Computed volume per atom, bulk modulus and shear modulus for crystals that contain tin

For 6 crystals that contain tin, the volume per atom, bulk modulus and shear modulus were calculated with LDA in SIESTA 5.4.2. The values are collected in the following table.

| crystal | structure | volume per atom (Å³) | bulk modulus (GPa) | shear modulus (GPa) |
|---|---|---|---|---|
| SnO2 | P4_2/mnm | 12.19 | 189 | 75.12 |
| Co2IrSn3 | Cmmm | 17.30 | 165 | 84.83 |
| SnTe | rock salt | 30.81 | 52 | 32.79 |
| Si6SnPb | R3m | 23.36 | 73 | 40.74 |
| Cd2Sn2Se3S | R3m | 23.52 | 70 | 27.65 |
| Sn3Te2Se | P-3m1 | 29.38 | 54 | 33.20 |

Without exception, the order of the crystals by volume per atom is opposite to their order by bulk modulus. Among these crystals, SnTe has the largest volume per atom, at 30.81 Å³, and SnO2 the smallest, at 12.19 Å³.